This table contains the elastic constant C12, elastic constant C33, minimum optical phonon frequency and Poisson's ratio of 9 crystals of space group P3m1 that contain nickel. All values were obtained from calculations with MACE-MPA-0 in MACE 0.3.16.

```json
[
  {"crystal": "ZnInNiBi", "C12 (GPa)": 41, "C33 (GPa)": 105, "min. optical phonon at Γ (cm⁻¹)": 89.05, "Poisson's ratio": 0.3089},
  {"crystal": "NiRu2SiGe2", "C12 (GPa)": 207, "C33 (GPa)": 223, "min. optical phonon at Γ (cm⁻¹)": 68.96, "Poisson's ratio": 0.4749},
  {"crystal": "CoNiPdSi6", "C12 (GPa)": 131, "C33 (GPa)": 242, "min. optical phonon at Γ (cm⁻¹)": 50.75, "Poisson's ratio": 0.3812},
  {"crystal": "NiCuPt", "C12 (GPa)": 149, "C33 (GPa)": 284, "min. optical phonon at Γ (cm⁻¹)": 80.85, "Poisson's ratio": 0.3285},
  {"crystal": "Al3CoNiCu", "C12 (GPa)": 121, "C33 (GPa)": 310, "min. optical phonon at Γ (cm⁻¹)": 114.85, "Poisson's ratio": 0.3260},
  {"crystal": "MnFe2Ni", "C12 (GPa)": 122, "C33 (GPa)": 318, "min. optical phonon at Γ (cm⁻¹)": 80.02, "Poisson's ratio": 0.2800},
  {"crystal": "CoNiPt", "C12 (GPa)": 163, "C33 (GPa)": 346, "min. optical phonon at Γ (cm⁻¹)": 89.00, "Poisson's ratio": 0.3009},
  {"crystal": "CoNiPd", "C12 (GPa)": 139, "C33 (GPa)": 352, "min. optical phonon at Γ (cm⁻¹)": 98.93, "Poisson's ratio": 0.2986},
  {"crystal": "NiIr2Ru", "C12 (GPa)": 235, "C33 (GPa)": 445, "min. optical phonon at Γ (cm⁻¹)": 84.38, "Poisson's ratio": 0.2974}
]
```

In most cases, a higher Poisson's ratio is accompanied by a lower elastic constant C33. CoNiPdSi6 departs from this tendency: its Poisson's ratio is higher than that of ZnInNiBi (0.3812 against 0.3089), yet its elastic constant C33 is higher (242 GPa against 105 GPa).